### Formation energy, density of states near the Fermi level, volume per atom and density for a set of crystals of three elements

This entry collects calculated values of the formation energy, density of states near the Fermi level, volume per atom and density for 9 crystals of three elements. All calculations were carried out in VASP at the PBE level.

```
crystal           structure  formation energy (eV/atom)  DOS within 0.2 eV of the Fermi level (states/eV per atom)  volume per atom (Å³)  density (g/cm³)
MgTl2As2               R-3m                       -0.08                                                      0.343                27.840             6.95
Cu4SnP4               P-43m                        0.10                                                      0.501                18.673             4.91
CoNiSn2                Pnnm                       -0.13                                                      0.614                17.381             8.48
GdFe2Ge2             I4/mmm                       -0.45                                                      1.003                16.337             8.42
Al6NiCu               P-6m2                       -0.11                                                      0.495                15.304             3.85
Al3Cu3Ir2             P-6m2                       -0.34                                                      0.411                14.817             9.19
W4BS                  I-4m2                        0.41                                                      0.626                14.368            14.99
TaCdO3     cubic perovskite                       -1.99                                                      0.394                13.075             8.67
NbMoN2                 Imm2                       -0.78                                                      0.376                10.545             8.54
```

Crystals with a higher density tend, on the whole, to have a smaller volume per atom. MgTl2As2 and Al6NiCu illustrate that the relation is not strict: MgTl2As2 has the higher density of the two (6.95 g/cm³ against 3.85 g/cm³), yet the larger volume per atom (27.840 Å³ against 15.304 Å³). Heavier atoms on average, 116.6 u against 35.5 u, make MgTl2As2 denser than Al6NiCu, although the volume per atom of MgTl2As2 is the larger one. The largest volume per atom in the table belongs to MgTl2As2 (27.840 Å³), the smallest to NbMoN2 (10.545 Å³).